# Maximum gap near the Fermi level and maximum atomic spin moment for indium-doped crystals

6 indium-doped crystals, maximum gap near the Fermi level and maximum atomic spin moment. All values calculated with r2SCAN+D3(BJ) in VASP 6.6.1.

```
crystal  crystal structure                      defect  max. gap near the Fermi level (eV)  max. spin moment of an atom (μB)
BaSnF4              P4/nmm  In-doped, cell of 24 atoms                                 1.6                              0.40
CdCl2                P-4m2  In-doped, cell of 24 atoms                                 2.4                              0.35
SnF4                I4/mmm  In-doped, cell of 25 atoms                                 4.1                              0.27
MgSnO2                  Pm  In-doped, cell of 24 atoms                                 0.9                              0.23
SiS2                  Ibam  In-doped, cell of 48 atoms                                 3.1                              0.07
GeS2              P4_2/nmc  In-doped, cell of 54 atoms                                 1.5                              0.06
```

No clear connection between maximum gap near the Fermi level and maximum atomic spin moment is apparent here. The largest maximum atomic spin moment belongs to In-doped BaSnF4, at 0.40 μB. The smallest belongs to In-doped GeS2, at 0.06 μB.